The table lists the calculated elastic constant C33 and Debye temperature of 11 crystals that contain tungsten. All values were obtained with PET-MAD-S 1.6 in UPET.

| crystal | structure | C33 (GPa) | elastic Debye temperature (K) |
|---|---|---|---|
| Cs2TiWI6 | P-3m1 | 59.2 | 137.60 |
| WSe3 | P4/nmm | 12.8 | 168.03 |
| TaW2Mo3 | P4/mmm | 341.2 | 346.06 |
| V3W2C5 | I-4m2 | 301.6 | 389.27 |
| Ta3WC2 | P3m1 | 474.1 | 399.55 |
| Al5RuW2 | P4/mmm | 288.2 | 414.77 |
| AlW3C2 | P6_3/mmc | 446.9 | 431.19 |
| VWN | P4/nmm | 451.7 | 454.94 |
| TaW2CN2 | P-6m2 | 619.0 | 499.72 |
| VW2CN2 | P3m1 | 704.7 | 578.68 |
| WMo2N3 | P-6m2 | 568.9 | 595.57 |

The Debye temperature is highest for WMo2N3, at 595.57 K, and lowest for Cs2TiWI6, at 137.60 K. Across the table, the elastic constant C33 mostly increases with the Debye temperature.

Compared with TaW2Mo3, Al5RuW2 has a higher Debye temperature (414.77 K against 346.06 K) but an elastic constant C33 that is lower (288.2 GPa against 341.2 GPa). This pair runs against the tendency. The 4 crystals that contain nitrogen have a mean Debye temperature of 532.23 K, the others a mean of 326.64 K.